The data set covers 9 point defects in crystals that contain carbon. For each crystal it gives distance to the site's neighbours and change in volume per atom, calculated with PBEsol using VASP.

```
crystal    crystal structure                      defect  mean distance to neighbours (Å)  change in volume (%)
Nb2CS               P6_3/mmc  Se-doped, cell of 32 atoms                            2.659                   0.9
WSiC2                   P3m1  In-doped, cell of 32 atoms                            2.224                   1.9
SiC                      R3m                    12.5% Al                            1.994                   2.0
ZrHfAl4C5                R3m   B-doped, cell of 33 atoms                            2.079                   1.4
HfWCN                   P3m1                     11.1% S                            2.374                   2.5
Ta3WC2                  P3m1  Nb-doped, cell of 24 atoms                            2.172                   0.1
ZrTiCN                  P4mm  Cl-doped, cell of 32 atoms                            2.448                   2.6
Si3Ge2C                 Imm2                       25% P                            2.317                  -2.5
Ta2C               CdI2 type   V-doped, cell of 27 atoms                            2.091                  -1.0
```

No clear trend links change in volume per atom and distance to the site's neighbours in these data.